We calculated the shear modulus and minimum optical phonon frequency of 10 crystals of space group P-4m2 with SevenNet-0, using SevenNet, and the results are listed below. The mean atomic mass in the table is not a calculated result. It follows directly from the formula.

| crystal | shear modulus (GPa) | mean atomic mass (u) | min. optical phonon at Γ (cm⁻¹) |
|---|---|---|---|
| Fe3Co2Ni7 | 50 | 58 | 84.1 |
| ScGaCuC2 | 39 | 40 | 80.8 |
| Ca2FeMoSi2 | 27 | 48 | 117.4 |
| La2Ti3AuSi4 | 35 | 73 | 60.3 |
| YGaN2 | 35 | 47 | 149.7 |
| TaCo3Ru3Mo | 33 | 95 | 64.9 |
| TiSiC2 | 61 | 25 | 252.7 |
| Zr2HfNbO8 | 32 | 48 | 13.2 |
| Cd2SeS | 14 | 84 | 49.8 |
| NbSiC2 | 50 | 36 | 197.5 |

Crystals with a higher shear modulus tend to have a higher minimum optical phonon frequency as well, though not in every case. Not every pair follows this. For La2Ti3AuSi4 the shear modulus is 35 GPa and the minimum optical phonon frequency is 60.3 cm⁻¹. For Ca2FeMoSi2 they are 27 GPa and 117.4 cm⁻¹. So the higher shear modulus here comes with the lower minimum optical phonon frequency. We see the same kind of exception with Fe3Co2Ni7 and YGaN2. With 50 GPa, Fe3Co2Ni7 has a higher shear modulus than YGaN2 at 35 GPa, but Fe3Co2Ni7 has a minimum optical phonon frequency of 84.1 cm⁻¹, which is lower than the 149.7 cm⁻¹ found for YGaN2. TiSiC2 comes out on top in shear modulus, at 61 GPa, while Cd2SeS sits at the bottom with 14 GPa. Averaged over the 3 crystals that contain carbon, the shear modulus is 50 GPa, compared with 32 GPa for the rest. Whether all of these crystals can be made is not something these calculations answer. Some of them exist only on paper so far.